### Table of ionisation energy and minimum direct gap for films that contain mercury

Calculations with HSE06@PBE in GPAW gave the ionisation energy and minimum direct gap shown here. The table contains 13 films that contain mercury. The crystal structures had been relaxed with r2SCAN before these calculations.

| crystal | crystal structure | film | ionisation energy (eV) | minimum direct gap (eV) |
|---|---|---|---|---|
| Zn5HgTe6(010) | Cm | 13.0 Å | 5.534 | 2.0 |
| Mg2Cd2HgTeSe4(100) | C2 | 9.7 Å | 6.337 | 2.0 |
| Cd2HgSeS2(010) | Cm | 6.2 Å | 6.278 | 2.2 |
| MgHgTe2(11-20) | R3m | 4.6 Å | 5.903 | 2.6 |
| Cd2HgTe2S(010) | Imm2 | 4.5 Å | 5.759 | 1.9 |
| MgHg2S3(11-20) | P3m1 | 8.2 Å | 6.508 | 2.2 |
| MgHgSe2(11-20) | R3m | 10.7 Å | 6.209 | 1.9 |
| ZnBeHgTe3(010) | Cm | 8.5 Å | 5.605 | 2.3 |
| ZnHgS2(11-20) | R3m | 7.9 Å | 6.574 | 2.3 |
| KHgSe(001) | C2/m | 21.7 Å | 3.629 | 1.5 |
| MgHgTeSe(11-20) | R3m | 8.9 Å | 5.922 | 2.2 |
| HgSe(10-10) | P3_121 | 9.8 Å | 6.377 | 2.0 |
| Zn2HgTe3(11-20) | P3m1 | 4.4 Å | 5.760 | 2.6 |

Among these crystals, the ionisation energy is highest for ZnHgS2(11-20) (6.574 eV). It is lowest for KHgSe(001) (3.629 eV). The minimum direct gap and the ionisation energy show no clear relation in this table.